# Calculated outward shift of the neighbours, defect formation energy and maximum shift of a host atom for cadmium vacancies

The table below gives the outward shift of the neighbours, defect formation energy and maximum shift of a host atom of 14 cadmium vacancies, calculated with SevenNet-l3i5 in SevenNet.

| crystal | crystal structure | defect | mean outward shift of neighbours (Å) | defect formation energy (eV) | max. shift of a host atom (Å) |
|---|---|---|---|---|---|
| MgCdSn2O6 | R3 | Cd vacancy, cell of 39 atoms | 0.1 | 4.28 | 0.2 |
| MgZnCd4Se6 | Cm | Cd vacancy (site 4 of 4), cell of 35 atoms | -0.2 | 2.66 | 0.3 |
| Cd3As2 | P4_2/nmc | Cd vacancy (site 2 of 3), cell of 39 atoms | -0.1 | 1.03 | 0.4 |
| Zn3CdSe2S2 | P3m1 | Cd vacancy, cell of 31 atoms | -0.3 | 2.14 | 0.4 |
| BaAlCdSi2 | P3m1 | Cd vacancy, cell of 29 atoms | -1.1 | 0.06 | 1.2 |
| MgCd5S6 | P3m1 | Cd vacancy (site 3 of 5), cell of 47 atoms | -0.1 | 3.09 | 0.2 |
| ZnCd6Se3S4 | R3m | Cd vacancy (site 4 of 6), cell of 41 atoms | -0.1 | 3.31 | 0.2 |
| CdSe | zinc blende | Cd vacancy, cell of 31 atoms | -0.2 | 1.46 | 0.2 |
| Zn2BeCdS4 | P3m1 | Cd vacancy, cell of 31 atoms | -0.2 | 2.89 | 0.3 |
| SrCd2As2 | P-3m1 | Cd vacancy, +1.2% biaxial strain in the (0001) plane, cell of 29 atoms | 0.0 | 1.30 | 0.2 |
| MgCd2O3 | P-3m1 | Cd vacancy, cell of 23 atoms | 0.1 | 3.43 | 0.1 |
| ZnCdTe2 | R3m | Cd vacancy, cell of 27 atoms | -0.3 | 1.42 | 0.4 |
| MgCd3Se4 | R-3m | Cd vacancy (site 1 of 2), cell of 31 atoms | 0.0 | 1.91 | 0.2 |
| ZnCdSeS | P3m1 | Cd vacancy (next to 3 S and 1 Se), cell of 31 atoms | -0.2 | 3.01 | 0.2 |

As a rule, the crystals with a larger maximum shift of a host atom have a lower defect formation energy, though the rule is not strict. The tendency does not hold everywhere. Take the Cd vacancy in MgZnCd4Se6 and the Cd vacancy in SrCd2As2: the Cd vacancy in MgZnCd4Se6 has the larger maximum shift of a host atom, 0.3 Å against 0.2 Å, but its defect formation energy of 2.66 eV is higher than the 1.30 eV of the Cd vacancy in SrCd2As2. The defect formation energy runs from 0.06 eV for the Cd vacancy in BaAlCdSi2 up to 4.28 eV for the Cd vacancy in MgCdSn2O6. The mean defect formation energy is 3.07 eV for the 5 crystals that contain magnesium and 1.85 eV for all the others. The defects are neutral, and their energies are for atoms exchanged with the pure elements.